Calculated minimum direct gap and effective hole mass of crystals that contain oxygen

In the table that follows, 6 crystals that contain oxygen are listed together with their minimum direct gap and effective hole mass. These values were not measured but calculated, with r2SCAN+D3(BJ) in GPAW 26.7.0. The mean atomic mass was derived from the formula of each crystal rather than from the calculations.

| crystal | mean atomic mass (u) | minimum direct gap (eV) | hole mass (mₑ) |
|---|---|---|---|
| ZnSnO2 (P4mm) | 54.02 | 2.2 | 2.007 |
| SbPO4 (P2_1/m) | 36.12 | 5.0 | 0.923 |
| ZnCdSn2O4 (Imm2) | 59.90 | 1.1 | 0.618 |
| HO (P4_12_12) | 8.50 | 5.2 | 5.327 |
| Ge2CO2 (I-4m2) | 37.85 | 2.0 | 0.648 |
| BaCaO2 (P-6m2) | 52.35 | 3.3 | 0.982 |

Among the crystals of the table, HO had the largest minimum direct gap, at 5.2 eV, and ZnCdSn2O4 the smallest, at 1.1 eV. Where the minimum direct gap was larger, the mean atomic mass was mostly lower. This did not hold for ZnSnO2 and Ge2CO2. The minimum direct gap of ZnSnO2 was larger (2.2 eV against 2.0 eV), while its mean atomic mass was higher (54.02 u against 37.85 u).